## On the net spin moments per atom of crystals of two elements

In this table you will find 20 crystals of two elements. I computed their net spin moments per atom with r2SCAN+rVV10, running VASP. Before these calculations, the structures had been relaxed with another method, namely PBE. The mean atomic mass in the table is not a result of the calculations. It follows directly from the formula.

| crystal | structure | net moment per atom (μB) | mean atomic mass (u) |
|---|---|---|---|
| CrSb2 | Pnn2 | 0.000 | 99 |
| MnO2 | P4_2nm | 0.000 | 29 |
| FeP | Pnma | 0.000 | 43 |
| HfMn | WC type | 0.000 | 117 |
| CrF2 | P4_2/mnm | 0.000 | 30 |
| HfFe | WC type | 0.000 | 117 |
| Mg7Ti | Fm-3m | 0.255 | 27 |
| CuRh | WC type | 0.314 | 83 |
| Ni3Au | Fm-3m | 0.471 | 93 |
| MnCu5 | P2/m | 0.683 | 62 |
| V2O3 | R-3c | 0.800 | 30 |
| FeN | NiAs type | 0.920 | 35 |
| Fe5Si3 | P6_3/mcm | 1.163 | 45 |
| LaCo5 | P6/mmm | 1.288 | 72 |
| TaFe3 | Fm-3m | 1.432 | 87 |
| MnFe | CsCl type | 1.529 | 55 |
| Co5Ir | Amm2 | 1.616 | 81 |
| FePt | P4/mmm | 1.767 | 125 |
| CrTe | rock salt | 2.000 | 90 |
| FeCo | Cmmm | 2.296 | 57 |

If there is a connection between mean atomic mass and net spin moment per atom in these crystals, the table does not show it clearly. The mean net spin moment per atom is 1.733 μB for the 3 crystals that contain cobalt and 0.667 μB for all others.